This table holds 12 point defects in crystals that contain hydrogen. Each row gives the change in volume per atom and distance to the site's neighbours, calculated with PBE in the unnamed code.

| crystal | crystal structure | defect | change in volume (%) | mean distance to neighbours (Å) |
|---|---|---|---|---|
| AgHF2 | R-3m | O-doped, cell of 32 atoms | -2.13 | 1.012 |
| CsPH2O4 | P2_1/m | Si-doped, cell of 32 atoms | 4.97 | 1.641 |
| Ba3SrH6Se12N2 | P-6 | S-doped, cell of 24 atoms | -0.71 | 1.664 |
| Al2P3H3O9 | P6_3/m | F-doped, cell of 34 atoms | 2.30 | 1.716 |
| TiH2 | fluorite | Nb-doped, cell of 24 atoms | 1.33 | 1.951 |
| Ba2CoH6O6 | P2_1/c | Cr-doped, cell of 60 atoms | 1.58 | 2.027 |
| Al5HO8 | P6_3mc | Si-doped, cell of 28 atoms | 2.52 | 2.031 |
| Fe2PbAs2H2O10 | C2/m | 16.7% Pt | 0.80 | 2.034 |
| Zr2VCoH6 | Amm2 | Hf-doped, cell of 30 atoms | -0.22 | 2.164 |
| V2H | C2/m | Bi-doped, cell of 36 atoms | 4.75 | 2.759 |
| SrHBr | P4/nmm | S-doped, cell of 48 atoms | -0.41 | 3.084 |
| RbNaH2O2 | Pm | Cs-doped, cell of 36 atoms | 2.48 | 3.274 |

The distance to the site's neighbours ranges from 1.012 Å for O-doped AgHF2 to 3.274 Å for Cs-doped RbNaH2O2. In this table the change in volume per atom and the distance to the site's neighbours show no clear relation. A similar change in volume per atom does not mean a similar distance to the site's neighbours. Si-doped Al5HO8 has 2.52 % and Cs-doped RbNaH2O2 has 2.48 %, but the distance to the site's neighbours is 2.031 Å for Si-doped Al5HO8 and 3.274 Å for Cs-doped RbNaH2O2.